The table holds calculated isotopically pure lattice thermal conductivity at 300 K, elastic constant C44, Poisson's ratio and longitudinal speed of sound of 7 crystals that contain phosphorus. Method: PET-OMat-S+D3(BJ). Program: UPET 0.3.1.

```
crystal	structure	lattice thermal conductivity at 300 K, single isotopes (W/(m K))	C44 (GPa)	Poisson's ratio	longitudinal speed of sound (km/s)
AlP	zinc blende	96	62	0.270	8.0
InP	zinc blende	67	41	0.297	4.7
Al3As2P	P3m1	50	36	0.274	6.3
Ga5InP6	P3m1	43	36	0.266	5.6
GaInP2	P3m1	41	32	0.277	5.2
GaInBP3	P3m1	9	14	0.352	5.5
RbCdP	P4/nmm	3	12	0.255	3.3
```

A higher isotopically pure lattice thermal conductivity at 300 K mostly goes with a higher elastic constant C44. The isotopically pure lattice thermal conductivity at 300 K is highest for AlP (96 W/(m K)) and lowest for RbCdP (3 W/(m K)).